For 8 point defects in crystals that contain tungsten, the distance to the site's neighbours and maximum gap near the Fermi level were computed at the r2SCAN level with VASP 6.6.1. The results are collected in the table.

```
crystal   crystal structure                      defect  mean distance to neighbours (Å)  max. gap near the Fermi level (eV)
Sr2NiWO6               I4/m                     16.7% N                             1.85                                 0.3
WO3                  P6/mmm  Te-doped, cell of 24 atoms                             1.90                                 1.0
WMoO6                  P4mm   V-doped, cell of 32 atoms                             1.82                                 0.5
WSnO4                 P2_13  Al-doped, cell of 24 atoms                             1.81                                 1.9
WO2                       –              7.14% P, sheet                             2.41                                 1.3
CaWO4                I4_1/a   S-doped, cell of 24 atoms                             2.20                                 3.2
WTe2                      –               25% Ta, sheet                             2.78                                 0.6
Mn3WO6                  R-3  Mo-doped, cell of 40 atoms                             1.94                                 0.7
```

The distance to the site's neighbours ranges from 1.81 Å for Al-doped WSnO4 to 2.78 Å for WTe2 with 25% Ta. The maximum gap near the Fermi level and the distance to the site's neighbours do not appear to be related in any clear way here.